The rows hold 8 sulfur-doped crystals. Their maximum atomic spin moment, gap between filled and empty levels and substitution energy are calculated values, obtained with PBEsol in Quantum ESPRESSO.

| crystal | crystal structure | defect | max. spin moment of an atom (μB) | gap between filled and empty levels (eV) | substitution energy (eV) |
|---|---|---|---|---|---|
| PbF2 | R-3m | S-doped, −3% biaxial strain in the (111) plane, cell of 24 atoms | 0.4 | 0.0 | 5.412 |
| Na3ClO | Pm-3m | S-doped, cell of 40 atoms | 0.2 | 0.0 | 2.519 |
| Mg4AsCl5 | P-62m | S-doped, cell of 30 atoms | 0.2 | 0.1 | 2.277 |
| YClO | P4/nmm | S-doped, −1.5% biaxial strain in the (001) plane, cell of 24 atoms | 0.6 | 0.2 | 2.885 |
| NaCl | Immm | S-doped, +0.75% biaxial strain in the (110) plane, cell of 32 atoms | 0.7 | 0.2 | 3.535 |
| Al2GaF9 | Cmmm | S-doped, cell of 24 atoms | 0.5 | 0.4 | 6.868 |
| AlH6ClO4 | C2/c | S-doped, cell of 48 atoms | 0.4 | 0.5 | 3.257 |
| Cs2IF | P4/mbm | S-doped, cell of 32 atoms | 0.8 | 0.6 | 2.589 |

Crystals with a larger gap between filled and empty levels tend to have a larger maximum atomic spin moment. One exception is S-doped AlH6ClO4. Its gap between filled and empty levels is larger than that of S-doped YClO, 0.5 eV against 0.2 eV. Yet its maximum atomic spin moment is smaller, 0.4 μB against 0.6 μB.

The energies are for neutral defects, with atoms exchanged with the pure elements.